### Worked example: density and volume per atom of crystals that contain arsenic

Here are 9 crystals that contain arsenic together with their density and volume per atom. These values are calculated, not measured: the method is PET-OMat-S+D3(BJ), and the program is UPET. The mean atomic mass listed here follows from the formula and does not depend on the calculations. As always with such calculations, they do not show whether all of these crystals can be made, and some have only been studied on paper.

```
crystal	density (g/cm³)	mean atomic mass (u)	volume per atom (Å³)
SrCaAsI (Pmm2)	3.150	82.38	43.432
SrPbAsBr (Pmm2)	4.396	112.41	42.459
AlIn4Sb3As2 (Cm)	5.351	100.14	31.073
Sb2As2Te5Se (Pm)	6.490	111.03	28.409
TaAsCl8 (P2)	3.268	53.95	27.416
Mg2Ge2SbAs3 (C2)	4.305	67.55	26.058
Ga4InAs5 (Imm2)	5.316	76.83	24.002
CuAs2O4 (P4_2/mbc)	4.375	39.63	15.039
Mg2As2O7 (C2/m)	3.900	28.22	12.017
```

Comparing the columns, crystals with a larger volume per atom mostly have a higher mean atomic mass as well. An exception appears with SrCaAsI and Sb2As2Te5Se. Although SrCaAsI has the larger volume per atom (43.432 Å³ against 28.409 Å³), its mean atomic mass of 82.38 u is lower than the 111.03 u of Sb2As2Te5Se. TaAsCl8 and Ga4InAs5 also go against the tendency. The volume per atom of TaAsCl8 is larger (27.416 Å³ versus 24.002 Å³), and still the mean atomic mass of TaAsCl8, at 53.95 u, is lower than that of Ga4InAs5, at 76.83 u. Reading down the volume per atom column, SrCaAsI has the largest value at 43.432 Å³, and Mg2As2O7 has the smallest at 12.017 Å³.